**Summary of elastic constant C11 and elastic constant C13 in crystals that contain aluminium**

PET-OMAD-S calculations in UPET 0.3.1 give the elastic constant C11 and elastic constant C13 shown below for 14 crystals that contain aluminium. The mean atomic mass is taken from the formula rather than computed.

```
crystal    structure  C11 (GPa)  mean atomic mass (u)  C13 (GPa)
Al2Ru3Mo3        R32     349.36                  80.6     174.84
Y6AlPbC2      P4/mmm     181.33                  79.2      27.81
SrAl2InSb       P3m1      55.24                  75.6      31.66
Zr3Nb2Al3   P6_3/mcm     177.09                  67.6      72.45
ZnAl4Pt         I422     156.93                  61.4      81.94
AlWN2           P3m1     357.69                  59.7     139.68
AlGaIn2P4       P3m1     119.20                  56.3      38.64
LuYAl6        P4/mmm     136.87                  53.2      38.61
Al2BAs3         P3m1     134.21                  48.3      44.10
Al2CdS4          I-4      61.47                  42.1      32.67
AlGa3PN3        P3m1     229.40                  38.6      81.41
Al4AsP3        P-4m2     141.88                  34.5      60.42
ScAl2InN4        I-4     222.49                  33.7     136.76
Al4SiC2         R-3m     174.74                  22.9      80.22
```

Crystals whose elastic constant C13 is higher tend to have a higher elastic constant C11 as well. One case against the tendency is Al2BAs3 versus Y6AlPbC2: elastic constant C13 44.10 GPa against 27.81 GPa, but elastic constant C11 134.21 GPa against 181.33 GPa, so the elastic constant C11 of Al2BAs3 is lower. Averaged over the 3 crystals that contain nitrogen, the elastic constant C13 is 119.28 GPa. For the rest it is 62.12 GPa. Al2Ru3Mo3 shows the highest elastic constant C13 here (174.84 GPa), while Y6AlPbC2 shows the lowest (27.81 GPa).

Calculations of this kind do not show whether all of these crystals can be made, and some exist only on paper.